# Crystals that contain vanadium: density, formation energy and maximum atomic spin moment

We look at 10 crystals that contain vanadium. Their density, formation energy and maximum atomic spin moment were calculated with rVV10. The code was the unnamed code. The mean atomic mass is not a calculated result. It follows from the formula.

\begin{tabular}{lrrrr}
\hline
crystal & density (g/cm³) & formation energy (eV/atom) & max. spin moment of an atom (μB) & mean atomic mass (u) \\
\hline
Ti3VSe2S6 (P3m1) & 3.767 & -1.1264 & 0.804 & 45.4 \\
VSnS4 (P2/m) & 3.951 & -0.6515 & 0.913 & 49.6 \\
VGe2SbS5 (P3m1) & 4.154 & -0.4913 & 1.801 & 53.1 \\
V2Sn2TeSeS6 (P3m1) & 4.482 & -0.5666 & 1.139 & 61.5 \\
VGe2BiS5 (P3m1) & 4.799 & -0.5134 & 1.820 & 62.8 \\
VWSeS3 (P3m1) & 5.984 & -0.8423 & 0.749 & 68.3 \\
VGe2SbTe5 (P3m1) & 6.038 & -0.1034 & 2.095 & 106.2 \\
VWTe2S2 (P3m1) & 6.889 & -0.4781 & 0.666 & 92.4 \\
VWTe3S (P3m1) & 7.408 & -0.2720 & 0.875 & 108.3 \\
HfVPd3Te10 (Cm) & 7.409 & -0.3239 & 1.174 & 121.6 \\
\hline
\end{tabular}

Compare mean atomic mass and formation energy. In most cases, the crystal with the higher mean atomic mass also has the higher formation energy. Compare VWSeS3 with VGe2SbS5. VWSeS3 has the higher mean atomic mass: 68.3 u against 53.1 u. Its formation energy is lower, though: -0.8423 eV/atom against -0.4913 eV/atom. The highest formation energy in the table belongs to VGe2SbTe5. The lowest belongs to Ti3VSe2S6. The mean formation energy is -0.8451 eV/atom for the 3 crystals that contain selenium, and -0.4048 eV/atom for the others. These calculations do not show whether all of these crystals can be made. Some exist only on paper.